# Crystals that contain titanium: densities of states near the Fermi level

We calculate the densities of states near the Fermi level of 11 crystals that contain titanium with r2SCAN, using VASP, and collect the results below. A prior r2SCAN+D3(BJ) relaxation fixes the structures used here. The mean atomic mass does not come from the calculations. It follows directly from the formula.

| crystal | DOS within 0.2 eV of the Fermi level (states/eV per atom) | mean atomic mass (u) |
|---|---|---|
| Hf2TiTe6 (P-3m1) | 0.29 | 130.0 |
| TiPtTe2Se2 (Cm) | 0.19 | 109.3 |
| TiTe2 (CdI2 type) | 0.42 | 101.0 |
| TiWSe3S (P3m1) | 0.33 | 83.4 |
| TiSnSe3S (Pm) | 0.22 | 72.6 |
| TiSe2 (R-3m) | 0.22 | 68.6 |
| TiSe2 (R3m) | 0.50 | 68.6 |
| TiSe2 (CdI2 type) | 0.23 | 68.6 |
| TiTaSnS6 (R3) | 0.20 | 60.0 |
| TiSeS (P3m1) | 0.17 | 53.0 |
| TiClO (Pmmn) | 0.52 | 33.1 |

The density of states near the Fermi level ranges from 0.17 states/eV per atom for TiSeS up to 0.52 states/eV per atom for TiClO. The mean atomic mass gives no useful indication of the density of states near the Fermi level here.